Computed values for crystals that contain barium: density and refractive index

For 6 crystals that contain barium, the density and refractive index were calculated with r2SCAN+D3(BJ)-ATM using the unnamed code, and the results are collected in the following table. Whether all of these crystals can be prepared is not something calculations of this kind can show. Some of them have so far been described only in theory.

```
crystal           structure  density (g/cm³)  long-wavelength refractive index
Ba2NbGaO6            P4/mmm            6.713                              2.23
Ba2TiSnO6             Fm-3m            6.700                              2.20
BaZrO3     cubic perovskite            6.213                              2.12
Ba2ZrTiO6             Fm-3m            6.201                              2.26
BaTiO3                 Amm2            6.008                              2.32
BaTiO3                  R3m            6.004                              2.31
```

The refractive index and the density tend to move in opposite directions: most crystals with a higher refractive index have a lower density. A case that does not fit is that of Ba2NbGaO6 and BaZrO3. The refractive index is 2.23 for Ba2NbGaO6 and 2.12 for BaZrO3, and the density is 6.713 g/cm³ and 6.213 g/cm³, so the crystal with the higher refractive index here has the higher density. The density ranges from 6.004 g/cm³ for BaTiO3 (R3m) to 6.713 g/cm³ for Ba2NbGaO6.